Poisson's ratio, bulk modulus and entropy at 298 K of crystals that contain scandium: calculated values

The table lists the Poisson's ratio, bulk modulus and entropy at 298 K of 7 crystals that contain scandium, which I calculated with PBEsol in VASP.

```
crystal      structure  Poisson's ratio  bulk modulus (GPa)  entropy at 298 K (J/(K·mol of atoms))
ScTiN2          P4/mmm           0.1980               253.1                                     15
ScGaN2            P3m1           0.3357               156.9                                     18
Sc2CuRu         P4/mmm           0.3077               128.0                                     33
ScNiBi    half-Heusler           0.2523               100.9                                     34
Sc4AgRh3         Im-3m           0.3829               136.5                                     34
ScPtSb    half-Heusler           0.2968               125.8                                     34
ScAlIn2         P4/mmm           0.2727                72.8                                     36
```

Of all entries, ScAlIn2 shows the highest entropy at 298 K, at 36 J/(K·mol of atoms), while the lowest entropy at 298 K belongs to ScTiN2, at 15 J/(K·mol of atoms). In general, where the entropy at 298 K is higher, the bulk modulus tends to be lower. One exception is Sc4AgRh3: its entropy at 298 K is higher than that of Sc2CuRu (34 J/(K·mol of atoms) against 33 J/(K·mol of atoms)), yet its bulk modulus is higher (136.5 GPa against 128.0 GPa).